For 6 crystals of space group R-3m that contain oxygen, elastic constant C11, elastic constant C33, c-axis lattice thermal conductivity at 300 K and density were computed at the PBEsol level using VASP and are summarized in the table.

| crystal | C11 (GPa) | C33 (GPa) | c-axis lattice thermal conductivity at 300 K (W/(m K)) | density (g/cm³) |
|---|---|---|---|---|
| GaCuO2 | 243.3 | 496.9 | 41 | 6.271 |
| Mg3Zn2O5 | 315.8 | 325.1 | 6 | 4.956 |
| InAgO2 | 169.9 | 317.0 | 24 | 7.213 |
| CaMgO2 | 241.4 | 274.8 | 16 | 3.500 |
| Mg2GaIn3O8 | 240.1 | 254.0 | 16 | 5.729 |
| NaTlO2 | 170.2 | 116.0 | 4 | 7.983 |

The data show a general trend of elastic constant C11 falling with increasing density. GaCuO2 deviates from this trend: its density (6.271 g/cm³) exceeds that of CaMgO2 (3.500 g/cm³), yet its elastic constant C11 (243.3 GPa) is higher than that of CaMgO2 (241.4 GPa). Crystals that contain magnesium (3 in total) show a mean density of 4.728 g/cm³, compared with 7.156 g/cm³ for the others. NaTlO2 has the highest density in the table (7.983 g/cm³), and CaMgO2 has the lowest density (3.500 g/cm³).